Computed Fermi velocity and volume per atom of crystals that contain arsenic

We calculate the Fermi velocity and volume per atom of 11 crystals that contain arsenic with revTPSS, using VASP 6.6.1, and collect the results below.

```
crystal	structure	mean Fermi velocity (×10⁵ m/s)	volume per atom (Å³)
HfTiAsC	P3m1	2.93	14.526
Fe3As	Cu3Au type	3.73	12.145
WAs	I4_1md	4.18	16.044
NiAs	NiAs type	5.70	13.838
AlAs	NiAs type	6.47	18.020
CdSnAs2	R-3m	7.54	22.455
InAs	rock salt	8.15	22.704
GaAs	NiAs type	8.70	18.824
BAs	NiAs type	11.37	12.162
SnAs	rock salt	14.72	23.464
AsTe	rock salt	15.19	25.323
```

A higher Fermi velocity usually goes with a larger volume per atom in this set. BAs and AlAs go the other way. BAs has the higher Fermi velocity, 11.37 ×10⁵ m/s against 6.47 ×10⁵ m/s, and still its volume per atom is smaller, 12.162 Å³ against 18.020 Å³. AsTe has the largest volume per atom in the table, at 25.323 Å³, and Fe3As the smallest, at 12.145 Å³.